## Computed change in volume per atom and distance to the site's neighbours for a set of point defects in crystals that contain tellurium

The table lists the change in volume per atom and distance to the site's neighbours of 7 point defects in crystals that contain tellurium, calculated with PET-OMat-S in UPET 0.3.1.

| crystal | crystal structure | defect | change in volume (%) | mean distance to neighbours (Å) |
|---|---|---|---|---|
| B2TeS2 | I4_1md | Sn-doped, cell of 30 atoms | 6.721 | 2.5389 |
| Zn5TeS4 | I-4m2 | 12.5% I | 5.768 | 2.8216 |
| MgZn3Te4 | Amm2 | 12.5% Sb, −0.75% biaxial strain in the (001) plane | 0.547 | 2.6523 |
| HgTe | zinc blende | As-doped, cell of 32 atoms | 0.326 | 2.8493 |
| GeSn2Te2Se | P3m1 | Bi-doped, cell of 24 atoms | 0.144 | 2.8770 |
| CoTe | NiAs type | 25% Fe | -0.440 | 2.6072 |
| CdTe | zinc blende | 25% Si | -6.407 | 2.6316 |

Of all entries, Bi-doped GeSn2Te2Se has the largest distance to the site's neighbours, at 2.8770 Å, and Sn-doped B2TeS2 the smallest, at 2.5389 Å. The distance to the site's neighbours and the change in volume per atom appear to be unrelated for the crystals listed here.